### Calculated maximum zone-centre phonon frequency without LO shift, minimum optical phonon frequency and density for crystals of four elements

Using VASP 6.6.1 with PBEsol, we computed the maximum zone-centre phonon frequency without LO shift, minimum optical phonon frequency and density of 8 crystals of four elements. The table gives the values.

```
crystal      structure  max. phonon at Γ, no LO shift (cm⁻¹)  min. optical phonon at Γ (cm⁻¹)  density (g/cm³)
HfNbNO3           P2_1                                776.76                              126            8.397
La2ZrPbO6          R-3                                637.90                               76            6.925
GaInHgTe4          I-4                                211.01                               40            6.511
HfTi2GeO8         Pmm2                                750.81                               38            5.559
BiSb3Te4Se2         Cm                                174.02                               37            6.759
GaIn3AsN3         P3m1                                545.74                               28            6.485
AgCSN           P6_3mc                               2206.36                               15            3.187
TlPbBrCl2         Pmma                                207.58                              −40            5.263
```

At the top of the range for density was HfNbNO3 with 8.397 g/cm³. At the bottom was AgCSN with 3.187 g/cm³. In most cases, the crystals with the higher minimum optical phonon frequency also showed the higher density. The trend did not hold for GaInHgTe4 and BiSb3Te4Se2: GaInHgTe4 had the higher minimum optical phonon frequency (40 cm⁻¹, against 37 cm⁻¹ for BiSb3Te4Se2), but its density, 6.511 g/cm³, was lower than that of BiSb3Te4Se2, 6.759 g/cm³. For the 3 crystals that contain oxygen, the mean density came to 6.960 g/cm³, compared with 5.641 g/cm³ for the others.

The table gave imaginary frequencies with a minus sign. Where these occurred, the structure in this form was not stable.